# Crystals of space group C2/m compared by transverse speed of sound and formation energy

For 16 crystals of space group C2/m, the transverse speed of sound and formation energy were calculated in UPET at the PET-OMAD-S level and are listed below.

| crystal | transverse speed of sound (km/s) | formation energy (eV/atom) |
|---|---|---|
| Ti4NbN5 | 4.926 | −1.810 |
| LaSc6AlN8 | 4.771 | −1.716 |
| Nb8CN7 | 4.481 | −1.259 |
| Hf6C5 | 3.343 | −0.974 |
| Ta3Nb2C5 | 3.509 | −0.671 |
| Zr2Nb4C3 | 2.776 | −0.573 |
| CdPb5S6 | 1.774 | −0.541 |
| NbReSi4 | 4.239 | −0.512 |
| Pb6TeSe2S3 | 1.608 | −0.501 |
| TiMo3C4 | 4.384 | −0.230 |
| WSiGe | 3.717 | −0.227 |
| Ta2WMo2 | 2.247 | −0.083 |
| SiGe2 | 3.138 | 0.008 |
| Ta10NbV | 1.317 | 0.017 |
| TaV4 | 1.553 | 0.042 |
| Al3Sn | 1.618 | 0.126 |

Of all entries, Al3Sn has the highest formation energy at 0.126 eV/atom, while Ti4NbN5 has the lowest at −1.810 eV/atom. Where transverse speed of sound is higher, formation energy is usually lower. Compare TiMo3C4 with Hf6C5. The transverse speed of sound of TiMo3C4 is higher (4.384 km/s against 3.343 km/s), yet its formation energy (−0.230 eV/atom) is higher than that of Hf6C5 (−0.974 eV/atom).